For this comparison I took 8 crystals of space group Cmmm and calculated their volume per atom and density with PET-MAD-S 1.6, using UPET 0.3.1. I include the mean atomic mass for reference. It depends only on the formula.

<table>
<tr><th>crystal</th><th>mean atomic mass (u)</th><th>volume per atom (Å³)</th><th>density (g/cm³)</th></tr>
<tr><td>KAl2TlCl8</td><td>48</td><td>26.00</td><td>3.09</td></tr>
<tr><td>CuAsF4</td><td>36</td><td>13.55</td><td>4.38</td></tr>
<tr><td>HfSnS4</td><td>71</td><td>22.75</td><td>5.17</td></tr>
<tr><td>Zr4CN</td><td>65</td><td>16.57</td><td>6.53</td></tr>
<tr><td>Mo4C3</td><td>60</td><td>11.09</td><td>8.98</td></tr>
<tr><td>CuRh</td><td>83</td><td>12.96</td><td>10.67</td></tr>
<tr><td>Hf2TaNbC4</td><td>85</td><td>11.72</td><td>12.02</td></tr>
<tr><td>TiW5</td><td>161</td><td>15.98</td><td>16.75</td></tr>
</table>

The densities range from 3.09 g/cm³ for KAl2TlCl8 up to 16.75 g/cm³ for TiW5. Crystals with a higher density mostly turn out to have a higher mean atomic mass as well. The tendency does not hold for Mo4C3 compared with HfSnS4. Although the density of Mo4C3 is higher (8.98 g/cm³ against 5.17 g/cm³), its mean atomic mass, 60 u, is lower than the 71 u of HfSnS4. Why is HfSnS4 less dense than Mo4C3 when its atoms weigh more? They are spread out more, at 22.75 Å³ per atom compared with 11.09 Å³. Density is simply the mean atomic mass divided by the volume per atom, and here the volume wins.